## Calculated volume per atom and density of crystals that contain magnesium

Calculations with PET-OMat-S in UPET 0.3.1 were carried out for 10 crystals that contain magnesium, and the resulting volume per atom and density are collected below. The mean atomic mass follows directly from the formula of each crystal and is not a calculated result.

```
crystal     structure  volume per atom (Å³)  mean atomic mass (u)  density (g/cm³)
Sr2MgReO6        I4/m                  12.7                 48.17            6.318
LiMg3Ag4        Im-3m                  18.0                 63.92            5.886
MgZn2CdO4         R3m                  13.4                 41.43            5.133
MgCd3Te4           Cm                  35.9                108.99            5.045
MgHgAsBr          R3m                  31.8                 94.93            4.965
MgCdTe2        Pmc2_1                  35.4                 97.98            4.595
Mg2CdCu3P4      P-42m                  18.4                 47.56            4.288
MgAlGaO4          R3m                  10.6                 26.43            4.121
Mg4TeSeS2        P2/m                  20.8                 45.99            3.674
MgCO3            R-3c                   9.6                 16.86            2.902
```

On the whole, the volume per atom is larger where the mean atomic mass is higher, although the tendency is not strict. One departure from this is found for Sr2MgReO6 compared with Mg4TeSeS2. The mean atomic mass is higher for Sr2MgReO6 (48.17 u against 45.99 u), but the volume per atom is smaller (12.7 Å³ against 20.8 Å³). Averaged over the 4 crystals that contain oxygen, the volume per atom is 11.6 Å³. For the remaining crystals the average is 26.7 Å³.